# Calculated layer spacing, mean nearest-neighbour distance and density of states near the Fermi level of sheets that contain carbon

rev-vdW-DF2 calculations in VASP 6.6.1 give the layer spacing, mean nearest-neighbour distance and density of states near the Fermi level of the 6 sheets that contain carbon listed here.

| crystal | form | layer spacing (Å) | mean nearest-neighbour distance (Å) | DOS within 0.2 eV of the Fermi level (states/eV per atom) |
|---|---|---|---|---|
| GePbTeC | 3 layers | 9.1424 | 2.294 | 0.25 |
| SiPb3C2 | 2 layers | 12.4996 | 2.261 | 0.30 |
| Ge2PbC3 | 2 layers | 11.1634 | 1.962 | 0.17 |
| Si2SnC3 | 2 layers | 9.6765 | 1.837 | 0.24 |
| Ge2C3 | 2 layers | 15.5654 | 1.806 | 0.13 |
| LiC12 | 3 layers | 6.9421 | 1.502 | 0.14 |

Here the mean nearest-neighbour distance says little about the layer spacing.